The table below lists the surface energy and electron affinity of 16 films that contain arsenic. All values were calculated with LDA in SIESTA.

| crystal | crystal structure | film | surface energy (J/m²) | electron affinity (eV) |
|---|---|---|---|---|
| Ga3AsP2(010) | Imm2 | 5.8 Å | 1.0 | 5.1 |
| MgGeAs2(110) | I-42d | 6.3 Å | 0.8 | 4.8 |
| InAs(110) | zinc blende | 6.6 Å | 0.7 | 4.7 |
| BeGeAs2(11-20) | R3m | 3.8 Å | 0.8 | 4.6 |
| In3As2N(11-20) | P3m1 | 8.0 Å | 0.5 | 4.6 |
| Hg2AsI(11-20) | R3m | 8.9 Å | 0.2 | 4.2 |
| AlGaInAs3(11-20) | P3m1 | 8.1 Å | 0.8 | 4.1 |
| CdSnAs2(11-20) | R-3m | 4.0 Å | 0.6 | 4.1 |
| GaInSbAs(11-20) | R3m | 8.5 Å | 0.5 | 4.0 |
| GaAlAs2(010) | Cm | 17.9 Å | 0.8 | 3.9 |
| GaAs(110) | zinc blende | 4.0 Å | 0.7 | 3.8 |
| Ga3As2P(11-20) | P3m1 | 3.9 Å | 0.7 | 3.8 |
| AlGaAsN(11-20) | P3m1 | 3.5 Å | 0.4 | 3.3 |
| NaTiAsCl(11-20) | R3m | 7.0 Å | 0.4 | 3.1 |
| CaBe2As2(11-20) | P-3m1 | 11.4 Å | 1.0 | 2.9 |
| BaZnAsF(100) | P4/nmm | 6.3 Å | 0.9 | 2.7 |

The largest electron affinity in the table belongs to Ga3AsP2(010) (5.1 eV), and the smallest to BaZnAsF(100) (2.7 eV). For these crystals, the electron affinity does not follow the surface energy in any clear way.